The outward shift of the neighbours and gap between filled and empty levels of point defects in crystals that contain cadmium

The following table gathers calculated outward shift of the neighbours and gap between filled and empty levels for 17 point defects in crystals that contain cadmium. The calculations were performed in VASP at the PBEsol level.

| crystal | crystal structure | defect | mean outward shift of neighbours (Å) | gap between filled and empty levels (eV) |
|---|---|---|---|---|
| CaCdO2 | P-4m2 | Ca vacancy, cell of 31 atoms | 0.282 | 0.000 |
| Cd2AsI | R3m | As-on-I antisite, cell of 28 atoms | −0.498 | 0.000 |
| TiCdAsP | R3m | Ti vacancy, +1% biaxial strain in the (0001) plane, cell of 31 atoms | −0.619 | 0.000 |
| In2CdO4 | spinel | Cd-on-In antisite, cell of 28 atoms | 0.065 | 0.000 |
| CdSb2O6 | P-31m | Sb vacancy, cell of 26 atoms | −0.054 | 0.000 |
| Be3Cd3SeS5 | P3m1 | S vacancy (site 3 of 5), cell of 35 atoms | 0.321 | 0.291 |
| Cd4TeSeS2 | R3m | Te vacancy, cell of 31 atoms | −0.347 | 0.463 |
| ZnCd2HgS4 | P3m1 | Cd-on-Zn antisite, cell of 32 atoms | 0.137 | 0.525 |
| MgZn4CdO6 | P3m1 | O vacancy (site 3 of 6), cell of 35 atoms | −0.208 | 0.596 |
| Zn4CdO5 | R3m | O vacancy (site 4 of 5), cell of 29 atoms | −0.173 | 0.636 |
| Cd5SeS4 | R3m | Se-on-S antisite (site 2 of 4), cell of 30 atoms | 0.085 | 0.675 |
| Cd3SeS2 | P3m1 | S vacancy (site 1 of 4), cell of 35 atoms | −0.372 | 0.686 |
| CdSbSe3 | – | Se vacancy, sheet, cell of 29 atoms | −0.243 | 0.779 |
| Mg3Zn2CdSe6 | P3m1 | Mg-on-Zn antisite (site 2 of 2), cell of 36 atoms | 0.096 | 1.319 |
| MgZnCdS3 | P3m1 | Mg-on-Zn antisite, cell of 24 atoms | 0.080 | 1.831 |
| Mg3CdTe3Se | Pmm2 | Te vacancy (next to 1 Cd and 3 Mg), cell of 31 atoms | −0.339 | 1.837 |
| MgCdS2 | P3m1 | Cd-on-Mg antisite, cell of 36 atoms | 0.069 | 1.843 |

One looks in vain here for a systematic link between the gap between filled and empty levels and the outward shift of the neighbours. With gaps between filled and empty levels of 1.831 eV and 1.837 eV, the Mg-on-Zn antisite in MgZnCdS3 and the Te vacancy in Mg3CdTe3Se are hardly distinguishable in this respect, yet the outward shift of the neighbours is 0.080 Å for the one and −0.339 Å for the other. Of the crystals in the table, the S vacancy in Be3Cd3SeS5 has the largest outward shift of the neighbours, at 0.321 Å, and the Ti vacancy in TiCdAsP the smallest, at −0.619 Å.